Fermi velocity, net spin moment per atom and degree of spin polarisation near the Fermi level of crystals that contain iron

All entries are calculated values: the Fermi velocity, net spin moment per atom and degree of spin polarisation near the Fermi level of 10 crystals that contain iron, computed with SCAN using VASP.

```
crystal,structure,mean Fermi velocity (×10⁵ m/s),net moment per atom (μB),degree of spin polarisation (%)
CaFeO2,P4/mmm,3.80,0.901,64.3
FeCo3,P4/mmm,4.40,2.006,56.7
MnFe2Si,Heusler,1.49,0.750,99.9
GaFe3,Fm-3m,2.76,1.897,65.3
Fe3Si,Fm-3m,4.02,1.563,35.8
VFe2Si,Heusler,1.70,0.226,88.5
FeNi,P4/mmm,5.47,1.742,54.6
AlFe3,Fm-3m,2.87,1.831,64.4
FeCo2Ni,C2/m,4.08,1.831,59.4
FeCo2Pt,C2/m,4.36,1.819,52.7
```

The Fermi velocity ranges from 1.49 ×10⁵ m/s for MnFe2Si to 5.47 ×10⁵ m/s for FeNi. Degree of spin polarisation near the Fermi level and Fermi velocity are negatively correlated in this set: crystals whose degree of spin polarisation near the Fermi level is higher mostly have a lower Fermi velocity. Compared with Fe3Si, FeCo3 combines a higher degree of spin polarisation near the Fermi level (56.7 % versus 35.8 %) with a higher Fermi velocity (4.40 ×10⁵ m/s versus 4.02 ×10⁵ m/s), contrary to the tendency stated above. Averaged over the 3 crystals that contain silicon, the Fermi velocity is 2.40 ×10⁵ m/s. For the remaining crystals the mean is 3.96 ×10⁵ m/s.